## Survey of electron affinity, ionisation energy and band gap across films that contain oxygen

The electron affinity, ionisation energy and band gap tabulated here were calculated for 15 films that contain oxygen. The calculations used HSEsol and were run in VASP. Structural relaxation was carried out separately, with r2SCAN, before the present calculations were run.

```
crystal           crystal structure    film  electron affinity (eV)  ionisation energy (eV)  band gap (eV)
LiGaPb2O6(10-10)              P-31m  14.0 Å                     6.2                   7.441          1.267
CdO(11-20)                 wurtzite   5.5 Å                     4.6                   6.648          2.004
MgV2O6(010)                    C2/m   3.5 Å                     4.5                   8.634          4.110
SrBiIO2(100)                   Cmcm   8.8 Å                     4.4                   6.294          1.905
Li2TiO3(010)                   C2/c  12.8 Å                     4.0                   7.406          3.373
Cu2O(111)                     Pn-3m  12.1 Å                     3.9                   5.695          1.822
Sr2TiSnO6(100)                 I4/m  11.2 Å                     3.3                   7.439          4.176
HfTiO4(100)                   I-4m2   3.9 Å                     3.0                   8.377          5.345
ZrTiO4(010)                  P2_1/m   3.8 Å                     3.0                   8.703          5.675
ScInO3(0001)                    R-3   4.8 Å                     2.8                   6.349          3.546
MgZnO2(001)                I4_1/amd   6.4 Å                     2.7                   5.513          2.819
Hf2N2O(100)                    C2/m  17.7 Å                     2.6                   5.596          2.991
Sc2HfGeO7(010)                   Cm   8.8 Å                     2.3                   7.889          5.569
Y2O3(0001)                    P-3m1  17.4 Å                     1.8                   7.419          5.624
BeO(100)                   P4_2/mnm  11.5 Å                     1.0                   8.157          7.202
```

The ionisation energy ranges from 5.513 eV for MgZnO2(001) up to 8.703 eV for ZrTiO4(010). Crystals with a larger band gap tend, on the whole, to have a higher ionisation energy as well. ScInO3(0001) and LiGaPb2O6(10-10) illustrate an exception: the band gap of ScInO3(0001) (3.546 eV) is larger than that of LiGaPb2O6(10-10) (1.267 eV), but the ionisation energy of ScInO3(0001) (6.349 eV) is lower than that of LiGaPb2O6(10-10) (7.441 eV). Another exception is found in Y2O3(0001) and MgV2O6(010). Although Y2O3(0001) has the larger band gap, at 5.624 eV compared with 4.110 eV, its ionisation energy is lower, being 7.419 eV against 8.634 eV for MgV2O6(010). The 4 crystals that contain titanium have a mean ionisation energy of 7.981 eV, against 6.876 eV for the rest.